The volume per atom and density of 10 crystals with the rock-salt structure were calculated with PBE+D3(BJ) in VASP, and the results are collected in the following table. The mean atomic mass is included for reference. It is derived from the formula rather than from the calculations.

| crystal | volume per atom (Å³) | density (g/cm³) | mean atomic mass (u) |
|---|---|---|---|
| RbBr | 40.89 | 3.4 | 82.7 |
| YS | 20.42 | 4.9 | 60.5 |
| YAs | 23.85 | 5.7 | 81.9 |
| YSb | 28.74 | 6.1 | 105.3 |
| AgBr | 23.50 | 6.6 | 93.9 |
| CuO | 9.30 | 7.1 | 39.8 |
| GaN | 9.51 | 7.3 | 41.9 |
| HoSe | 23.88 | 8.5 | 122.0 |
| BiSe | 28.07 | 8.5 | 144.0 |
| WC | 10.32 | 15.8 | 97.9 |

A higher mean atomic mass is, for most entries, accompanied by a larger volume per atom. HoSe and RbBr run counter to this tendency. With 122.0 u, HoSe has a higher mean atomic mass than RbBr with 82.7 u, but a smaller volume per atom: 23.88 Å³ compared with 40.89 Å³.